Listed here are 10 elemental crystals with their mean nearest-neighbour distance and longitudinal speed of sound, as calculated with vdW-DF-C09 in SIESTA.

```
crystal,structure,mean nearest-neighbour distance (Å),longitudinal speed of sound (km/s)
Ir,fcc,2.717,5.4
Fe,bcc,2.422,5.7
Mo,bcc,2.718,6.7
Si,Cmcm,2.360,8.1
Si,Ia-3,2.359,8.1
Pt,fcc,2.775,4.1
Pd,fcc,2.739,4.8
Co,fcc,2.453,6.6
Si,R-3,2.381,8.1
Rh,fcc,2.679,6.4
```

Where one crystal has a larger mean nearest-neighbour distance than another, its longitudinal speed of sound is usually lower. Compare Mo and Fe. Although the mean nearest-neighbour distance of Mo (2.718 Å) is larger than that of Fe (2.422 Å), the longitudinal speed of sound of Mo (6.7 km/s) is higher than that of Fe (5.7 km/s).